# Table of outward shift of the neighbours, density of states near the Fermi level, defect formation energy and maximum shift of a host atom for point defects in crystals that contain copper

Calculations with r2SCAN+D3(BJ) in the unnamed plane-wave code gave the outward shift of the neighbours, density of states near the Fermi level, defect formation energy and maximum shift of a host atom shown here for 7 point defects in crystals that contain copper.

| crystal | crystal structure | defect | mean outward shift of neighbours (Å) | DOS within 0.4 eV of the Fermi level (states/eV per atom) | defect formation energy (eV) | max. shift of a host atom (Å) |
|---|---|---|---|---|---|---|
| LaCu7O12 | Im-3 | La-on-Cu antisite (4-fold site), cell of 40 atoms | 0.386 | 0.360 | -5.53 | 0.4 |
| In4CuAg | I422 | Cu-on-In antisite, cell of 24 atoms | -0.040 | 0.376 | 0.82 | 0.1 |
| Cu2TeSe | Pmm2 | Se vacancy, cell of 31 atoms | 0.139 | 0.453 | 1.03 | 0.7 |
| ThCu2Si2 | I4/mmm | Cu vacancy, cell of 24 atoms | -0.061 | 0.269 | 1.05 | 0.1 |
| CuTe | Pmmn | Te vacancy, cell of 31 atoms | 0.099 | 0.408 | 1.41 | 0.7 |
| NbCuPd6 | P4/mmm | Pd vacancy (next to 4 Nb and 8 Pd), cell of 31 atoms | -0.059 | 0.662 | 1.85 | 0.1 |
| ZnCuO2 | P3m1 | O vacancy (site 1 of 6), cell of 47 atoms | 0.363 | 0.564 | 1.88 | 0.4 |

Crystals with a higher defect formation energy tend to have a higher density of states near the Fermi level. An exception is the Cu vacancy in ThCu2Si2: its defect formation energy is higher than that of the Cu-on-In antisite in In4CuAg (1.05 eV against 0.82 eV), but its density of states near the Fermi level is lower (0.269 states/eV per atom against 0.376 states/eV per atom). The highest density of states near the Fermi level in the table belongs to the Pd vacancy in NbCuPd6 (0.662 states/eV per atom), the lowest density of states near the Fermi level to the Cu vacancy in ThCu2Si2 (0.269 states/eV per atom).

Defect energies are for neutral defects, with atoms exchanged with the pure elements.